### Table of band gaps for crystals of space group Amm2

The table covers 9 crystals of space group Amm2. Their band gaps were not measured but calculated, using PBE as implemented in GPAW. All crystal structures came from an earlier relaxation with r2SCAN. The column of mean atomic mass was derived from the chemical formula alone and was not calculated.

```
crystal      band gap (eV)  mean atomic mass (u)
HfTiPb2O6            2.726                  73.7
Sr2HfTiO6            2.577                  49.8
Hf2SnPbO6            2.306                  77.9
HfTiSn2O6            1.957                  56.0
Al4Sb3As             0.493                  68.5
AlGa3Sb4             0.206                  90.4
Zr2Ru3MoSi3          0.000                  74.0
ZrV2W3Si3            0.000                  92.1
Ti2TaPd3Ge3          0.000                  90.4
```

The mean band gap was 2.392 eV for the 4 crystals that contain hafnium and 0.140 eV for the rest. Where the band gap was larger, the mean atomic mass was mostly lower. Not every pair followed it. HfTiPb2O6 had a larger band gap than HfTiSn2O6 (2.726 eV against 1.957 eV), but a mean atomic mass of 73.7 u, which was higher than the 56.0 u of HfTiSn2O6.